Effective electron masses of crystals with the antifluorite structure

Calculations with mBJ in VASP 6.6.1 give the effective electron masses of the 7 crystals with the antifluorite structure listed here. The crystal structures had been relaxed with PBEsol before these calculations. Unlike the other columns, the mean atomic mass is not calculated but taken from the formula of each crystal.

| crystal | mean atomic mass (u) | electron mass (mₑ) |
|---|---|---|
| Na2Se | 41.65 | 0.38 |
| Li2Te | 47.16 | 0.39 |
| Li2S | 15.31 | 0.44 |
| Na2S | 26.01 | 0.45 |
| K2S | 36.75 | 0.50 |
| Na2O | 20.66 | 0.54 |
| Li2O | 9.96 | 0.80 |

Crystals with a higher mean atomic mass tend to have a smaller effective electron mass. The trend does not hold everywhere. Compared with Li2S, K2S has a higher mean atomic mass (36.75 u against 15.31 u), but its effective electron mass is larger (0.50 mₑ against 0.44 mₑ). The largest effective electron mass in the table belongs to Li2O (0.80 mₑ), the smallest to Na2Se (0.38 mₑ).